# Computed band gaps of selected crystals of space group Pmmm

Calculations with PBEsol in CP2K 2026.2 supplied the band gaps shown below for 10 crystals of space group Pmmm. Before these calculations, the structures were relaxed with PBE. Unlike the other columns, the mean atomic mass comes from the formula rather than from the calculations.

```
crystal    mean atomic mass (u)  band gap (eV)
HfIrRu2O8                 58.40          0.000
MgZnCu2O4                 35.10          0.000
HfTi2VO8                  37.76          0.000
Zr3HfS8                   59.05          0.000
GeSn3O8                   46.40          0.358
Zr3HfO8                   48.35          3.375
TiGe3O8                   32.81          1.094
HfGe3O8                   43.70          0.975
TiCrCN                    31.47          0.000
ZrGe3O8                   36.43          0.842
```

No consistent connection between the band gap and the mean atomic mass can be seen among these crystals. Splitting the table gives a mean band gap of 1.406 eV for the 3 crystals that contain zirconium and of 0.347 eV for all others.